For 8 crystals of space group P4/mmm, the table gives the mean nearest-neighbour distance and formation energy as calculated with PBEsol in Quantum ESPRESSO. The formula gives the mean atomic mass, so no calculation enters it.

| crystal | mean nearest-neighbour distance (Å) | mean atomic mass (u) | formation energy (eV/atom) |
|---|---|---|---|
| CuRuSi2 | 2.5255 | 55.20 | -0.21 |
| Ta2CuRu | 2.6905 | 131.63 | -0.06 |
| AlCuPt6 | 2.7246 | 157.63 | -0.39 |
| Rb2BaZnF6 | 2.3463 | 48.76 | -2.82 |
| Ca2SnPBr3 | 2.9029 | 67.08 | -1.42 |
| Cs2PtCl4 | 2.6383 | 86.10 | -1.43 |
| YScP2 | 2.7178 | 48.95 | -1.57 |
| Li2ClF | 2.2974 | 17.08 | -2.25 |

Most crystals that have a larger mean nearest-neighbour distance also show a higher mean atomic mass. The tendency does not hold for Ca2SnPBr3 and Ta2CuRu. With 2.9029 Å against 2.6905 Å, Ca2SnPBr3 has the larger mean nearest-neighbour distance, yet its mean atomic mass (67.08 u) is lower than that of Ta2CuRu (131.63 u). We see the same break for YScP2 compared with Cs2PtCl4. The mean nearest-neighbour distance of YScP2 is larger, at 2.7178 Å against 2.6383 Å for Cs2PtCl4, while its mean atomic mass is lower, at 48.95 u against 86.10 u. The mean nearest-neighbour distance of AlCuPt6 (2.7246 Å) is close to that of YScP2 (2.7178 Å), while their mean atomic masses differ clearly: 157.63 u against 48.95 u.